**Table of point defects in crystals that contain nickel with maximum shift of a host atom and outward shift of the neighbours**

The table holds 8 point defects in crystals that contain nickel. It lists their maximum shift of a host atom and outward shift of the neighbours. LAMMPS was used to compute these with EAM.

```
crystal	crystal structure	defect	max. shift of a host atom (Å)	mean outward shift of neighbours (Å)
NiCuPt	half-Heusler	Ni vacancy, cell of 23 atoms	0.73	-0.734
FeNiPd2	P2/m	Ni-on-Pd antisite (next to 2 Fe, 4 Ni and 6 Pd), cell of 32 atoms	0.04	-0.032
FeNiPt2	P4/mmm	Fe vacancy, cell of 31 atoms	0.09	-0.032
CoNi9Pd2	P4/mmm	Ni vacancy (site 2 of 4), cell of 47 atoms	0.12	-0.029
Al5Ni3	C2/m	Al vacancy (next to 6 Al and 6 Ni), cell of 31 atoms	0.16	-0.024
FeNi3	I4/mmm	Ni vacancy (site 1 of 2), cell of 31 atoms	0.02	-0.020
ZrNi5	F-43m	Ni vacancy (16-fold site), cell of 23 atoms	0.01	0.004
FeCo2Ni4Pt	P-4m2	Pt-on-Fe antisite, cell of 32 atoms	0.03	0.024
```

- The outward shift of the neighbours mostly falls as the maximum shift of a host atom grows. A few crystals may break this pattern.
- Compare the Al vacancy in Al5Ni3 with the Ni-on-Pd antisite in FeNiPd2. The maximum shift of a host atom is larger for the Al vacancy in Al5Ni3, at 0.16 Å against 0.04 Å. The outward shift of the neighbours of the Al vacancy in Al5Ni3, -0.024 Å, is nevertheless larger than that of the Ni-on-Pd antisite in FeNiPd2, -0.032 Å.
- Consider the 3 crystals that contain platinum. On average their maximum shift of a host atom is 0.28 Å. The other crystals average 0.07 Å.
- The Ni vacancy in NiCuPt has the largest maximum shift of a host atom in the table, at 0.73 Å. The Ni vacancy in ZrNi5 has the smallest, at 0.01 Å.